Table of mean nearest-neighbour distance and density for crystals of space group P-6m2

Please find below the mean nearest-neighbour distance and density of 16 crystals of space group P-6m2, which I calculated with r2SCAN in VASP 6.6.1. The mean atomic mass follows from the formula alone and was not calculated.

| crystal | mean nearest-neighbour distance (Å) | density (g/cm³) | mean atomic mass (u) |
|---|---|---|---|
| InCuSn2 | 2.7619 | 7.3 | 103.95 |
| RhRu7 | 2.6386 | 12.4 | 101.30 |
| LaSb2As3 | 2.9456 | 6.4 | 101.20 |
| MnFe2Pt | 2.6585 | 10.9 | 90.43 |
| Cs2SnPCl | 3.1386 | 3.6 | 90.19 |
| Y2Te2O | 2.7321 | 5.4 | 89.80 |
| TaMoCN | 2.1947 | 11.7 | 75.73 |
| TaMoC2 | 2.2146 | 11.4 | 75.23 |
| MgCdSe2 | 2.6331 | 4.7 | 73.66 |
| Ru3Si2 | 2.4210 | 8.2 | 71.88 |
| MgRh6P4 | 2.4058 | 8.4 | 69.61 |
| TaNb3N4 | 2.2202 | 9.9 | 64.46 |
| TiWC2 | 2.0825 | 8.9 | 63.93 |
| RbCdCO3F | 1.7917 | 4.5 | 39.55 |
| KCdCO3F | 1.7630 | 3.9 | 32.93 |
| ZnAl2GeO6 | 1.8464 | 4.6 | 28.80 |

There is a general tendency for the mean nearest-neighbour distance to be larger where the mean atomic mass is higher. This does not hold for RhRu7 and Cs2SnPCl. The mean atomic mass of RhRu7 is higher, at 101.30 u against 90.19 u, but its mean nearest-neighbour distance is smaller, at 2.6386 Å against 3.1386 Å.

Another exception is TaMoCN, whose mean atomic mass of 75.73 u is higher than that of Ru3Si2 (71.88 u), while its mean nearest-neighbour distance (2.1947 Å) is nonetheless smaller than the value for Ru3Si2 (2.4210 Å). Of the crystals in the table, Cs2SnPCl has the largest mean nearest-neighbour distance, at 3.1386 Å, and KCdCO3F has the smallest mean nearest-neighbour distance, at 1.7630 Å.